Films with (10-10) faces compared by density of states near the Fermi level and work function

Calculations with optB88-vdW in CP2K give the density of states near the Fermi level and work function of the 10 films with (10-10) faces collected in the table. Before these calculations, the structures were relaxed with PBEsol.

| crystal | crystal structure | film | DOS within 0.2 eV of the Fermi level (states/eV per atom) | work function (eV) |
|---|---|---|---|---|
| HfRe2(10-10) | P6_3/mmc | 9.0 Å | 0.972 | 4.274 |
| TiSe(10-10) | NiAs type | 11.6 Å | 0.954 | 4.144 |
| ZrTa2C3(10-10) | P-3m1 | 5.5 Å | 0.537 | 4.883 |
| Zr3CN2(10-10) | P-3m1 | 5.6 Å | 0.523 | 3.820 |
| In(10-10) | P6_3/mmc | 11.4 Å | 0.515 | 4.070 |
| ZrTaN2(10-10) | P-3m1 | 7.8 Å | 0.511 | 4.208 |
| Zr2HfN3(10-10) | P-3m1 | 8.3 Å | 0.506 | 4.027 |
| ZrHf2C3(10-10) | P-3m1 | 11.3 Å | 0.481 | 4.141 |
| Zr2NbN3(10-10) | P-3m1 | 11.0 Å | 0.455 | 4.030 |
| LiC6(10-10) | P6/mmm | 3.7 Å | 0.184 | 6.551 |

The density of states near the Fermi level ranges from 0.184 states/eV per atom for LiC6(10-10) to 0.972 states/eV per atom for HfRe2(10-10). In this table, work function and density of states near the Fermi level show no clear relation to each other.